**On the elastic constant C12, minimum optical phonon frequency and elastic constant C44 of crystals of space group P3m1**

We calculated the elastic constant C12, minimum optical phonon frequency and elastic constant C44 of 9 crystals of space group P3m1 with PET-MAD-S 1.6 in UPET 0.3.1. The table reports the results.

```
crystal      C12 (GPa)  min. optical phonon at Γ (cm⁻¹)  C44 (GPa)
Ge2Pb9C           26.7                               13         11
CdSiSb2           42.7                               37         15
Be2Cd2HgSe5       37.4                               13         17
SiSnPb            27.1                               23         19
Si3Sn4C           91.0                               35         24
Ge7Pb             35.1                               34         26
Si2Sn3C3          64.9                               62         61
HfTa2SiC4        117.7                               74         87
ZrHfCN           114.2                              151        106
```

On the whole, the crystals with the higher elastic constant C44 are also those with the higher minimum optical phonon frequency. SiSnPb and CdSiSb2 form an exception. The elastic constant C44 of SiSnPb (19 GPa) is higher than that of CdSiSb2 (15 GPa). Even so, the minimum optical phonon frequency of SiSnPb (23 cm⁻¹) is lower than that of CdSiSb2 (37 cm⁻¹). Among these crystals, ZrHfCN reaches the highest elastic constant C44. The crystal with the lowest elastic constant C44 is Ge2Pb9C.